**A table of elastic constant C11, Young's modulus and volume per atom for crystals of four elements**

We calculated the elastic constant C11, Young's modulus and volume per atom of 13 crystals of four elements with MACE-MPA-0+D3(BJ). The calculations used MACE. The table gives the results.

| crystal | structure | C11 (GPa) | Young's modulus (GPa) | volume per atom (Å³) |
|---|---|---|---|---|
| CsCdP3O6 | R3 | 37 | 38.5 | 17.58 |
| CsSnBr2Cl | P4/mmm | 48 | 27.5 | 37.32 |
| Au2HgSiTe4 | I-42m | 58 | 24.6 | 30.53 |
| MgZnCdTe3 | P3m1 | 67 | 36.8 | 32.25 |
| In6SbAs2P3 | P3m1 | 96 | 56.6 | 28.13 |
| TiSn2SeS5 | P3m1 | 129 | 56.8 | 21.74 |
| LaScIn2O6 | P-3m1 | 210 | 130.1 | 14.45 |
| Cd2SiGeN4 | I-4 | 240 | 169.7 | 12.49 |
| Ba2LaSbO6 | Fm-3m | 240 | 143.5 | 16.38 |
| ScGa2InO6 | P-3m1 | 262 | 198.6 | 11.48 |
| Al2CdSiO6 | P-3m1 | 263 | 135.5 | 10.76 |
| Ga2InBiO6 | R3 | 272 | 167.4 | 11.74 |
| NaLaZr2O6 | P4/mmm | 306 | 182.7 | 14.15 |

Crystals with a higher Young's modulus tend to have a higher elastic constant C11. Cd2SiGeN4 and Al2CdSiO6 go against this trend. The Young's modulus of Cd2SiGeN4 is higher (169.7 GPa against 135.5 GPa). Yet its elastic constant C11 is lower: 240 GPa against 263 GPa. Another exception involves CsCdP3O6 and Au2HgSiTe4. CsCdP3O6 has the higher Young's modulus, with 38.5 GPa compared with 24.6 GPa for Au2HgSiTe4. Even so, its elastic constant C11 of 37 GPa is lower than the 58 GPa of Au2HgSiTe4. For Young's modulus, ScGa2InO6 stands at the top with 198.6 GPa. Au2HgSiTe4 stands at the bottom with 24.6 GPa.